Table of minimum direct gaps for crystals that contain zinc

Calculated values of the minimum direct gaps follow for 11 crystals that contain zinc. The method is HSE06, and the program is PySCF 2.15.1. Before these calculations, the structures were relaxed with PBE. The mean atomic mass comes from the formula alone, not from the calculations.

| crystal | minimum direct gap (eV) | mean atomic mass (u) |
|---|---|---|
| HgZnTe2 (P3m1) | 0.53 | 130.3 |
| ZnCdHgTe3 (P3m1) | 0.50 | 126.9 |
| ZnHgSe2 (P3m1) | 0.37 | 106.0 |
| ZnCdHgSe3 (P3m1) | 0.48 | 102.5 |
| ZnTe (wurtzite) | 1.77 | 96.5 |
| Zn2TeSe (P3m1) | 1.09 | 84.3 |
| ZnCdSe2 (P-4m2) | 1.38 | 83.9 |
| ZnCdHgS3 (P3m1) | 1.16 | 79.1 |
| ZnCdSeS (P3m1) | 1.83 | 72.2 |
| ZnSnP2 (P-4m2) | 1.16 | 61.5 |
| ZnSiN2 (P3m1) | 1.89 | 30.4 |

A higher mean atomic mass generally goes with a smaller minimum direct gap. Compare ZnTe with ZnCdHgS3: the mean atomic mass is 96.5 u and 79.1 u, so ZnTe has the higher mean atomic mass. The minimum direct gap of ZnTe (1.77 eV) is nevertheless larger than that of ZnCdHgS3 (1.16 eV). For the 5 crystals that contain mercury, the minimum direct gap averages 0.61 eV, compared with 1.52 eV for all others.